# Table of surface energy and mean nearest-neighbour distance for films with (11-20) faces

The table lists the surface energy and mean nearest-neighbour distance of 12 films with (11-20) faces. All values were calculated with PET-OMat-S in UPET 0.3.1.

\begin{tabular}{lrrrr}
\hline
crystal & crystal structure & film & surface energy (J/m²) & mean nearest-neighbour distance (Å) \\
\hline
GaAlAs2(11-20) & P3m1 & 8.0 Å & 0.56 & 2.4529 \\
K4ZnP2(11-20) & R-3m & 11.2 Å & 0.26 & 2.7894 \\
Al(11-20) & hcp & 5.7 Å & 0.87 & 2.7124 \\
TaAs(11-20) & WC type & 11.8 Å & 1.75 & 2.6076 \\
Na3I2Br(11-20) & P-6m2 & 4.3 Å & 0.09 & 2.9633 \\
Ce2AsN(11-20) & R-3m & 3.8 Å & 0.50 & 2.3968 \\
GaIn4P5(11-20) & R3m & 6.1 Å & 0.61 & 2.4980 \\
NaScO2(11-20) & R-3m & 9.4 Å & 1.38 & 2.1234 \\
AlCu(11-20) & R-3m & 8.2 Å & 1.24 & 2.5558 \\
Bi2TeSe(11-20) & R-3m & 4.7 Å & 0.22 & 2.7715 \\
PtBi(11-20) & NiAs type & 4.4 Å & 0.37 & 2.7530 \\
CrB2(11-20) & P6/mmm & 7.4 Å & 2.59 & 1.8705 \\
\hline
\end{tabular}

Crystals with a higher surface energy mostly have a smaller mean nearest-neighbour distance. This is a trend, not a strict rule. An exception is TaAs(11-20). Its surface energy is higher than that of Ce2AsN(11-20), at 1.75 J/m² against 0.50 J/m². Its mean nearest-neighbour distance is larger, though, at 2.6076 Å against 2.3968 Å.

The same happens with Al(11-20) and GaAlAs2(11-20). Al(11-20) has a higher surface energy than GaAlAs2(11-20), 0.87 J/m² compared with 0.56 J/m². Its mean nearest-neighbour distance is larger, though: 2.7124 Å compared with 2.4529 Å. The highest surface energy belongs to CrB2(11-20), with 2.59 J/m². The lowest surface energy belongs to Na3I2Br(11-20), with 0.09 J/m².